**Computed band gaps of crystals that contain oxygen**

In GPAW, we ran LDA calculations on 9 crystals that contain oxygen. The table holds the resulting band gaps. The crystal structures were relaxed beforehand with r2SCAN, a different method from the one used for these calculations. The mean atomic mass follows from the formula of each crystal, so it is not a calculated result.

\begin{tabular}{lrr}
\hline
crystal & band gap (eV) & mean atomic mass (u) \\
\hline
Ba2TiSnO6 (P4mm) & 2.42 & 53.7 \\
BiO2 (I4\_1/amd) & 0.00 & 80.3 \\
Hf2TiO6 (Immm) & 1.60 & 55.6 \\
SiSn2PbO8 (Cmmm) & 0.30 & 50.1 \\
MgZnO2 (Fd-3m) & 2.73 & 30.4 \\
Ba3P2O8 (R-3m) & 5.17 & 46.3 \\
CuBiO2 (Immm) & 0.67 & 76.1 \\
GaPO4 (I-4) & 4.77 & 27.4 \\
KAs4IO6 (P6/mmm) & 2.32 & 46.8 \\
\hline
\end{tabular}

If you compare the band gap and the mean atomic mass column, you will see that a larger band gap mostly goes with a lower mean atomic mass. One exception is Hf2TiO6, whose band gap of 1.60 eV is larger than the 0.30 eV of SiSn2PbO8, whilst its mean atomic mass, 55.6 u, is higher than 50.1 u. The band gap ranges from 0.00 eV for BiO2 to 5.17 eV for Ba3P2O8. Keep in mind that LDA usually gives band gaps that are smaller than measured. Calculations of this kind do not tell us whether all of these crystals can be made. Some of them exist only on paper.